Computed density, lattice parameter a and band gap for a set of crystals of space group F-43m

The table below lists the density, lattice parameter a and band gap of 15 crystals of space group F-43m, calculated with r2SCAN+D3(BJ)-ATM in the unnamed plane-wave code. The column for mean atomic mass is derived from the chemical formulae rather than from the calculations.

```
crystal     density (g/cm³)  mean atomic mass (u)  a (Å)  band gap (eV)
Ag8SO3                  6.7                  78.6   9.80           0.65
MgZnAl4O8               4.1                  23.3   8.07           5.32
BaCaScTaO6              6.2                  49.9   8.11           3.69
Ag8S3O                  5.7                  81.3  10.44           1.45
Ga8SbP7                 4.4                  56.0  11.04           1.19
BaNaTiBiO6              6.5                  51.3   8.08           1.28
HfGeO4                  3.5                  52.5   8.45           5.19
HfSnO4                  3.4                  60.2   8.90           4.46
SnSiO4                  2.6                  35.1   8.10           3.78
Zn4SiSnO8               6.0                  38.3   8.39           2.08
TiSiO4                  1.9                  23.3   7.88           4.60
HfSiO4                  3.3                  45.1   8.19           5.35
Mg4SiSnO8               4.3                  26.6   8.32           4.01
ZrSiO4                  2.2                  30.6   8.23           5.45
Ga8Sb7P                 5.5                  90.1  12.05           0.00
```

For most pairs of crystals in the table, the one with the larger band gap has the lower density. An exception is MgZnAl4O8. Its band gap (5.32 eV) is larger than that of SnSiO4 (3.78 eV), yet its density, 4.1 g/cm³, is higher than the 2.6 g/cm³ of SnSiO4. The comparison of BaCaScTaO6 with Ga8SbP7 gives a further exception. With 3.69 eV, the band gap of BaCaScTaO6 is larger than the 1.19 eV of Ga8SbP7, whereas the density of BaCaScTaO6, at 6.2 g/cm³, is higher than that of Ga8SbP7, at 4.4 g/cm³. The mean density is 3.4 g/cm³ for the 6 entries that contain silicon and 5.1 g/cm³ for all other entries. In the sequence TiSiO4 1.9 g/cm³, ZrSiO4 2.2 g/cm³, HfSiO4 3.3 g/cm³, only one element changes, descending one group of the periodic table, and each step raises the density. Of all entries, Ag8SO3 has the highest density and TiSiO4 the lowest density, at 6.7 g/cm³ and 1.9 g/cm³ respectively.